**Crystals that contain indium: calculated maximum zone-centre phonon frequency without LO shift and mean nearest-neighbour distance**

The table lists the maximum zone-centre phonon frequency without LO shift and mean nearest-neighbour distance of 7 crystals that contain indium, which we calculate with rVV10 in VASP 6.6.1.

```
crystal     structure  max. phonon at Γ, no LO shift (cm⁻¹)  mean nearest-neighbour distance (Å)
InS          P6_3/mmc                                 276.9                                2.569
InSe         P6_3/mmc                                 211.0                                2.705
InAg3      Cu3Au type                                 141.5                                3.016
InSe              R3m                                 210.7                                2.706
GaIn3Se3S        P3m1                                 256.6                                2.626
InSe            P-6m2                                 210.9                                2.706
InBP2           P-6m2                                 506.1                                2.260
```

Crystals with a higher maximum zone-centre phonon frequency without LO shift mostly have a smaller mean nearest-neighbour distance. InAg3 gives the lowest maximum zone-centre phonon frequency without LO shift we find in this table, 141.5 cm⁻¹, while InBP2 gives the highest maximum zone-centre phonon frequency without LO shift, 506.1 cm⁻¹.